# Fermi velocity, density of states near the Fermi level, mean nearest-neighbour distance and formation energy of crystals that contain cadmium

For 6 crystals that contain cadmium, the table gives the Fermi velocity, density of states near the Fermi level, mean nearest-neighbour distance and formation energy that PBEsol calculations in GPAW 26.7.0 yield.

```
crystal	mean Fermi velocity (×10⁵ m/s)	DOS within 0.2 eV of the Fermi level (states/eV per atom)	mean nearest-neighbour distance (Å)	formation energy (eV/atom)
ScCd (CsCl type)	3.283	1.1	3.01	-0.337
Cd2AsI (P3m1)	4.351	0.2	2.76	-0.248
CdNiTe2 (R-3m)	6.227	0.5	2.71	-0.164
MgCd (Pmma)	9.624	0.3	3.01	-0.124
Li2CdSn (P-6m2)	8.835	0.5	2.62	0.027
CdPbP2 (R3m)	3.996	0.2	2.54	0.137
```

Crystals with a higher formation energy mostly have a smaller mean nearest-neighbour distance. MgCd runs against this tendency: its formation energy is higher than that of Cd2AsI (-0.124 eV/atom against -0.248 eV/atom), yet its mean nearest-neighbour distance is larger (3.01 Å against 2.76 Å).